**Calculated lattice parameter a and density of states near the Fermi level of crystals of space group P4/mmm that contain platinum**

This table covers 11 crystals of space group P4/mmm that contain platinum. For each, it gives the lattice parameter a and density of states near the Fermi level, calculated with SCAN+rVV10 in VASP 6.6.1.

| crystal | a (Å) | DOS within 0.2 eV of the Fermi level (states/eV per atom) |
|---|---|---|
| CoPt | 2.64 | 0.7 |
| PtRu | 2.68 | 1.2 |
| FePt | 2.69 | 0.6 |
| Pt3Ru | 2.71 | 1.1 |
| Pt3Rh | 2.72 | 1.7 |
| Pt3Ir | 2.74 | 1.4 |
| MgPt2W | 2.76 | 0.4 |
| MgTaPt2 | 2.83 | 0.3 |
| MgNbPt2 | 2.84 | 0.3 |
| MgTiPt2 | 2.85 | 0.3 |
| AlPt | 3.00 | 0.3 |

In most cases, a larger lattice parameter a goes with a lower density of states near the Fermi level. An exception is Pt3Rh. Its lattice parameter a of 2.72 Å is larger than the 2.64 Å of CoPt. Its density of states near the Fermi level of 1.7 states/eV per atom is higher than the 0.7 states/eV per atom of CoPt.